The table below lists the calculated Debye temperature and longitudinal speed of sound of 8 crystals of four elements. All values were obtained with PET-OMat-S in UPET 0.3.1. Calculations of this kind cannot show whether all of these crystals can actually be made, and some of them exist only on paper.

| crystal | elastic Debye temperature (K) | longitudinal speed of sound (km/s) |
|---|---|---|
| GaIn2AuSb4 (R3m) | 143.37 | 3.036 |
| MnZnCd2O4 (P3m1) | 285.65 | 4.878 |
| FeCoNiPt (P2/m) | 387.53 | 5.050 |
| AlGa2SbP2 (I-4m2) | 348.16 | 5.276 |
| HfTaVN3 (P3m1) | 460.06 | 5.810 |
| ZrHfV4H8 (I-4) | 493.04 | 5.925 |
| Hf3V2CN4 (R3m) | 533.77 | 6.213 |
| Sc2AlInN4 (Fmmm) | 705.68 | 8.216 |

Broadly speaking, longitudinal speed of sound and Debye temperature increase together in this table. One departure from the rule concerns AlGa2SbP2 and FeCoNiPt. Although AlGa2SbP2 has the higher longitudinal speed of sound (5.276 km/s, compared with 5.050 km/s), its Debye temperature of 348.16 K is lower than the 387.53 K of FeCoNiPt. Averaged over the 3 crystals that contain nitrogen, the longitudinal speed of sound is 6.746 km/s. For the remainder, the average is 4.833 km/s. The spread in longitudinal speed of sound is bounded by GaIn2AuSb4, at 3.036 km/s, and Sc2AlInN4, at 8.216 km/s.